### Crystals of three elements: mean nearest-neighbour distance and density from calculations

What you see in the table are the mean nearest-neighbour distance and density of 7 crystals of three elements, calculated with PET-OMAD-S using UPET 0.3.1. We didn't compute the mean atomic mass. It is set by the formula of each crystal.

| crystal | mean nearest-neighbour distance (Å) | density (g/cm³) | mean atomic mass (u) |
|---|---|---|---|
| Al4Sb3As (I-42m) | 2.5515 | 4.148 | 69 |
| MgCdS2 (R-3m) | 2.6300 | 4.481 | 50 |
| K2PtBr6 (P4/mnc) | 2.6797 | 4.666 | 84 |
| Al5In3N8 (P3m1) | 1.9434 | 4.999 | 37 |
| KNbSe2 (P6_3/mmc) | 2.7557 | 5.427 | 72 |
| YNbO4 (I4_1/a) | 1.9490 | 5.601 | 41 |
| LiHfGa (P-6m2) | 2.6333 | 8.589 | 85 |

Roughly speaking, the crystals that have the higher mean atomic mass are also the ones with the larger mean nearest-neighbour distance, though there are exceptions. LiHfGa and KNbSe2 go against the trend. LiHfGa has the higher mean atomic mass of the two (85 u versus 72 u), but its mean nearest-neighbour distance of 2.6333 Å is smaller than the 2.7557 Å we get for KNbSe2. If you scan the mean nearest-neighbour distance column, the top value belongs to KNbSe2 with 2.7557 Å and the bottom value to Al5In3N8 with 1.9434 Å.